For 11 crystals of three elements, we report the net spin moments per atom as obtained from calculations with HSE03, run in the unnamed code. Structural relaxation was done in a separate, earlier step with PBE, and the values here were computed on the resulting structures. No calculation is needed for the mean atomic mass, which is obtained from the composition given by the formula.

```
crystal,structure,net moment per atom (μB),mean atomic mass (u)
VP2O7,P2_1,0.10,22.49
VSi3C4,P3m1,0.12,22.91
TiVO4,I-4m2,0.17,27.13
TiVO4,Imm2,0.17,27.13
TiVO4,Cm,0.17,27.13
TiNbO4,P-42_1m,0.17,34.13
FeGeO3,C2/c,0.80,35.29
CdCu3O4,P3m1,0.38,45.88
SrRuO3,Pnma,0.40,47.34
DyTaO4,P2/c,0.83,67.91
CoRe2Si,F-43m,0.54,114.86
```

A higher mean atomic mass mostly goes together with a larger net spin moment per atom in this set, with some exceptions. One departure from this trend is SrRuO3: its mean atomic mass of 47.34 u is higher than that of FeGeO3 (35.29 u), yet its net spin moment per atom, 0.40 μB, is smaller than the 0.80 μB of FeGeO3. For the 5 crystals that contain vanadium, the mean net spin moment per atom comes to 0.15 μB, against 0.52 μB for the other entries.